**Elastic constant C11, formation energy, elastic constant C33 and mean nearest-neighbour distance of crystals of space group R3m that contain phosphorus**

The calculations cover 6 crystals of space group R3m that contain phosphorus. They were run with SevenNet-0 in SevenNet. The table collects the resulting elastic constant C11, formation energy, elastic constant C33 and mean nearest-neighbour distance.

```
crystal     C11 (GPa)  formation energy (eV/atom)  C33 (GPa)  mean nearest-neighbour distance (Å)
In7As6P         67.67                       -0.22         68                                 2.65
In5SbAs2P2      63.78                       -0.18         70                                 2.64
AlGaIn3P5      103.09                       -0.32        107                                 2.46
Al7Sb2P5       114.95                       -0.46        121                                 2.40
Al5AsP2N2      114.91                       -0.60        236                                 2.12
GaBP2          151.71                       -0.18        186                                 2.06
```

Look at the elastic constant C11 and the mean nearest-neighbour distance side by side. Where the elastic constant C11 is higher, the mean nearest-neighbour distance is mostly smaller. An exception appears with In7As6P and In5SbAs2P2. Of the two, In7As6P has the higher elastic constant C11: 67.67 GPa versus 63.78 GPa. Its mean nearest-neighbour distance, however, is larger: 2.65 Å versus 2.64 Å. The elastic constant C11 is highest for GaBP2 (151.71 GPa). It is lowest for In5SbAs2P2 (63.78 GPa).